Table of substitution energy, change in volume per atom and distance to the site's neighbours for palladium-doped crystals

I calculated the substitution energy, change in volume per atom and distance to the site's neighbours of 13 palladium-doped crystals with PET-OMat-S in UPET, and the table below lists the results.

```
crystal	crystal structure	defect	substitution energy (eV)	change in volume (%)	mean distance to neighbours (Å)
Al4CoAg	R-3m	Pd-doped, cell of 24 atoms	-0.809	1.77	2.57
AlP	zinc blende	Pd-doped, cell of 54 atoms	2.483	0.04	2.38
PtAs2	Pa-3	Pd-doped, cell of 24 atoms	0.577	0.07	2.53
CuPt	R-3m	Pd-doped, cell of 32 atoms	0.145	-0.11	2.70
Al6Cu2Ru	P-3m1	Pd-doped, cell of 36 atoms	-1.265	0.66	2.57
CoMo3B3	Cmcm	Pd-doped, cell of 42 atoms	1.385	1.34	2.16
TaCo2	cubic Laves	Pd-doped, cell of 24 atoms	0.360	1.89	2.46
TiCo2Sn	Heusler	Pd-doped, cell of 32 atoms	0.093	1.34	2.70
TiN	rock salt	Pd-doped, cell of 54 atoms	5.894	0.94	2.32
TiAu	P4/nmm	Pd-doped, cell of 32 atoms	-0.194	-0.43	2.99
Li4RhH4	I4/m	Pd-doped, cell of 36 atoms	0.426	0.15	1.85
HfNi5	F-43m	Pd-doped, cell of 24 atoms	-0.626	1.17	2.82
Ag2O3	Fdd2	Pd-doped, cell of 30 atoms	-0.675	-0.77	1.99
```

- Sorting by the distance to the site's neighbours does not bring the change in volume per atom into any recognisable order.
- Pd-doped TaCo2 has the largest change in volume per atom in the table (1.89 %), and Pd-doped Ag2O3 has the smallest change in volume per atom (-0.77 %).
- Similar distance to the site's neighbours, different change in volume per atom: Pd-doped Al4CoAg has 2.57 Å and 1.77 %, Pd-doped PtAs2 has 2.53 Å and 0.07 %.

All defects are neutral, and the energies are for atoms exchanged with the pure elements.